# Crystals with the rock-salt structure: lattice parameter a, Fermi velocity and formation energy

Here are 6 crystals with the rock-salt structure. The lattice parameter a, Fermi velocity and formation energy in each row come from PW91 calculations run in VASP.

```
crystal   a (Å)  mean Fermi velocity (×10⁵ m/s)  formation energy (eV/atom)
NbC      4.5116                           7.779                     -0.5432
HfN      4.5382                          10.708                     -1.7964
SiC      4.0610                           5.108                      0.4925
TiN      4.2497                           6.946                     -1.7699
NbP      5.0958                           6.502                     -0.6104
ZrN      4.5984                          10.071                     -1.8065
```

The formation energy ranges from -1.8065 eV/atom for ZrN up to 0.4925 eV/atom for SiC. Crystals with a higher formation energy mostly have a lower Fermi velocity. TiN and NbC are one counterexample. The formation energy of NbC (-0.5432 eV/atom) is higher than that of TiN (-1.7699 eV/atom), but the Fermi velocity of NbC (7.779 ×10⁵ m/s) is higher than that of TiN (6.946 ×10⁵ m/s). Averaged over the 3 crystals that contain nitrogen, the formation energy is -1.7909 eV/atom. Over the remaining ones it is -0.2204 eV/atom.